For 15 crystals of four elements, the mean nearest-neighbour distance and density were calculated with GFN1-xTB in tblite and collected in the table below. The column of mean atomic mass was derived from the chemical formula alone and was not calculated.

```
crystal	mean atomic mass (u)	mean nearest-neighbour distance (Å)	density (g/cm³)
Si4Ge2PbC3 (Imm2)	50	2.068	4.884
Ga3InSbN3 (Pmm2)	61	2.133	6.370
AlInAsP3 (P3m1)	52	2.396	3.852
Al4GaAs2P3 (Cm)	42	2.396	3.218
Al4Ga3As6P (Cm)	57	2.418	4.214
AlGa2InP4 (P-42m)	51	2.419	3.679
In4BAs2P3 (R3m)	71	2.428	4.876
AlGa3In2P6 (C2)	54	2.430	3.886
AlGa2InP4 (R3m)	51	2.432	3.666
AlGa7As6P2 (Cm)	64	2.448	4.567
AlGa3InAs5 (Imm2)	73	2.470	5.060
Al2Ga2SbAs3 (P3m1)	67	2.472	4.686
Ga2In3As3P2 (R3m)	77	2.510	5.059
NbWMo2Se8 (Imm2)	92	2.542	8.048
CdPb3Te2Se2 (R3m)	143	2.991	8.618
```

A higher density tended to go with a higher mean atomic mass in this table. Si4Ge2PbC3 and Al4Ga3As6P did not fit this. The density of Si4Ge2PbC3 was higher (4.884 g/cm³ against 4.214 g/cm³), but its mean atomic mass, 50 u, was lower than the 57 u of Al4Ga3As6P.

Al4Ga3As6P is the less dense of the two although its atoms are heavier. The reason is that they take up more room, with a volume per atom of 22.452 Å³ against 17.027 Å³ for Si4Ge2PbC3. The 9 crystals that contain aluminium had a mean density of 4.092 g/cm³, the others one of 6.309 g/cm³. At the two ends of the range of density stood CdPb3Te2Se2 with 8.618 g/cm³ and Al4GaAs2P3 with 3.218 g/cm³.